For 11 elemental crystals, the table gives Young's modulus and transverse speed of sound. The values come from PBEsol calculations run in GPAW.

| crystal | structure | Young's modulus (GPa) | transverse speed of sound (km/s) |
|---|---|---|---|
| Ge | I4_1/amd | 106 | 2.503 |
| Ge | R-3 | 105 | 2.703 |
| Sr | hcp | 17 | 1.557 |
| C | diamond | 1139 | 12.187 |
| Mg | C2/m | 52 | 3.367 |
| Sb | bcc | 73 | 1.871 |
| Ge | diamond | 116 | 3.006 |
| La | fcc | 42 | 1.560 |
| Ba | bcc | 16 | 1.282 |
| Ca | fcc | 22 | 2.260 |
| Cu | hcp | 153 | 2.483 |

The Young's modulus is highest for C and lowest for Ba, at 1139 GPa and 16 GPa respectively. As a rule, the entries with a higher Young's modulus are also those with a higher transverse speed of sound. Cu and Mg go against this: Cu has the higher Young's modulus of the two (153 GPa against 52 GPa), yet its transverse speed of sound is lower, 2.483 km/s against 3.367 km/s.